**Density, effective electron mass and minimum direct gap of crystals that contain selenium**

Below are 10 crystals that contain selenium. For each, density, effective electron mass and minimum direct gap were computed with MS2 in VASP.

```
crystal,structure,density (g/cm³),electron mass (mₑ),minimum direct gap (eV)
ZnSe,R3m,5.320,0.120,1.73
Cd5Te2Se2S,Imm2,5.537,0.088,0.81
Mg4HfTiSe8,P222_1,4.717,1.049,0.97
Cd4TeSeS2,Cm,5.277,0.111,0.78
Mg3CdTe2Se2,Pmmm,5.232,0.155,0.59
CdPbSe2,P-4m2,5.863,0.312,1.29
Mg5PbSe3S3,Cm,3.530,0.959,2.66
Cs2SnSe3,C2/m,4.157,0.453,2.32
ZnCdSe2,P-4m2,5.464,0.101,1.14
K3NaSe2O6,P-3,3.148,1.342,4.97
```

Sort the rows by density, and the effective electron mass mostly falls. Compare CdPbSe2 with Cd4TeSeS2. The density is 5.863 g/cm³ for CdPbSe2 and 5.277 g/cm³ for Cd4TeSeS2. The effective electron mass is 0.312 mₑ and 0.111 mₑ. So CdPbSe2 has the higher density and yet the larger effective electron mass.

These calculations do not show whether all of these crystals can be made. Some exist only on paper.